We use VASP 6.6.1 with PBE to calculate the mean nearest-neighbour distance, formation energy and effective electron mass of 6 crystals of three elements. The table shows the results.

```
crystal           mean nearest-neighbour distance (Å)  formation energy (eV/atom)  electron mass (mₑ)
SrCO3 (Pnma)                                    1.543                       -2.29                 0.6
CuAgCl2 (R3m)                                   2.393                       -0.42                 0.2
Al5Sb2As3 (R3m)                                 2.525                       -0.32                 0.1
CdBi2S4 (I-42d)                                 2.633                       -0.38                 0.2
Na3Li2Cl5 (C2/m)                                2.679                       -1.82                 0.4
BaSrCl4 (P4/mmm)                                3.096                       -2.56                 0.5
```

At -0.32 eV/atom, the formation energy of Al5Sb2As3 is the highest formation energy in the table. The lowest formation energy belongs to BaSrCl4, with -2.56 eV/atom. The formation energy and the effective electron mass mostly move in opposite directions: a higher formation energy usually comes with a smaller effective electron mass. SrCO3 does not follow this trend. Its formation energy is higher than that of BaSrCl4 (-2.29 eV/atom against -2.56 eV/atom), but its effective electron mass is larger (0.6 mₑ against 0.5 mₑ).